The density and volume per atom of crystals of two elements

The table covers 19 crystals of two elements. Its columns give the density and volume per atom, as calculated with PET-OMat-S+D3(BJ) in UPET. Unlike the other values, the mean atomic mass follows directly from the formula.

```
crystal     structure  mean atomic mass (u)  density (g/cm³)  volume per atom (Å³)
AuBr         I4_1/amd                   138            8.149                 28.21
CdI2             P3m1                   122            5.673                 35.74
IrAs2          P2_1/c                   114           10.814                 17.51
TeSe               P2                   103            5.993                 28.62
MgTe      zinc blende                    76            3.811                 33.09
CdS               R3m                    72            4.756                 25.22
K2Te     antifluorite                    69            2.586                 44.05
BeTe             R-3m                    68            5.135                 22.09
RuSi            P2_13                    65            8.373                 12.81
Al2Se3          P-3m1                    58            4.563                 21.17
BaO2           I4/mmm                    56            5.558                 16.86
In2O3          Cmc2_1                    56            7.195                 12.82
GeP              C2/m                    52            4.416                 19.48
CrSi2          P6_222                    36            5.227                 11.45
NaCl        rock salt                    29            2.237                 21.69
BeCl2       CdI2 type                    27            2.553                 17.33
MgF2         fluorite                    21            3.392                 10.17
Si3N4          P6_3/m                    20            3.188                 10.44
SiO2           P3_221                    20            2.629                 12.65
```

Most crystals with a higher mean atomic mass also show a larger volume per atom. RuSi goes against this tendency when set beside NaCl. Its mean atomic mass is higher (65 u against 29 u). Its volume per atom is smaller (12.81 Å³ against 21.69 Å³). Among these crystals, the volume per atom is largest for K2Te and smallest for MgF2. The values are 44.05 Å³ and 10.17 Å³.